### Table of density of states near the Fermi level and surface energy for films with (110) faces

This entry collects density of states near the Fermi level and surface energy of 13 films with (110) faces, each obtained with PBE in the unnamed code.

```
crystal          crystal structure    film  DOS within 0.2 eV of the Fermi level (states/eV per atom)  surface energy (J/m²)
HfTiSi2Ge2(110)               F222   8.7 Å                                                      0.519                    1.8
TiTaSi4(110)                  C2/m   6.9 Å                                                      0.646                    1.8
HfTi3(110)                  P4/mmm   6.4 Å                                                      2.160                    1.6
Hf2CuPt(110)                P4/mmm   9.4 Å                                                      0.949                    1.6
HfSi2(110)                    Cmcm   7.1 Å                                                      0.428                    1.9
AlCo(110)                CsCl type  10.0 Å                                                      0.614                    2.1
In2Au(110)            antifluorite   9.5 Å                                                      0.397                    0.5
CoAu(110)                   P4/mmm   9.8 Å                                                      1.353                    1.3
MoSiGe(110)                   I4mm  11.6 Å                                                      0.555                    1.9
FeCo(110)                CsCl type   4.0 Å                                                      0.770                    2.3
TiH2(110)                 fluorite   7.8 Å                                                      0.504                    1.6
Hf3TiC2N2(110)                P4mm   4.5 Å                                                      0.345                    1.6
TiNb4N5(110)                I4/mmm   4.4 Å                                                      0.608                    1.1
```

In this set, densities of states near the Fermi level and surface energies vary without any clear connection. The density of states near the Fermi level barely separates AlCo(110) (0.614 states/eV per atom) from TiNb4N5(110) (0.608 states/eV per atom). The surface energy does: 2.1 J/m² against 1.1 J/m².